## The band gaps of crystals that contain zirconium from calculation

Gathered in the table are 9 crystals that contain zirconium, together with their band gaps as calculated with CP2K using rev-vdW-DF2. The structures had been optimised beforehand with r2SCAN+D3(BJ), a different method from that of the present calculations. Unlike the other entries, the mean atomic mass is taken from the formula rather than from the calculations.

| crystal | band gap (eV) | mean atomic mass (u) |
|---|---|---|
| ZrHfTe2Se2 (P2/m) | 0.000 | 113.81 |
| ZrHf3Se3S5 (Cm) | 0.577 | 85.33 |
| ZrHf2Se3S3 (P3m1) | 0.170 | 86.81 |
| Zr2HfSnS8 (Cm) | 0.626 | 61.34 |
| ZrHf2TiBr4N4 (Fmm2) | 1.438 | 72.64 |
| ZrSn2Se2S4 (P3m1) | 0.541 | 68.31 |
| ZrHf2WSe3S5 (Pm) | 0.000 | 85.77 |
| Zr2HfSnTe8 (Cm) | 0.000 | 125.04 |
| ZrSnSe3S (Pm) | 0.000 | 79.82 |

Averaged over the 6 crystals that contain selenium, the band gap is 0.215 eV, while the other crystals average 0.688 eV. In most of these crystals a larger band gap is matched by a lower mean atomic mass, although this holds as a tendency rather than a rule. One pair that goes against it is ZrHf2Se3S3 and ZrSnSe3S. Although ZrHf2Se3S3 has the larger band gap, 0.170 eV compared with 0.000 eV, its mean atomic mass of 86.81 u is higher than the 79.82 u of ZrSnSe3S.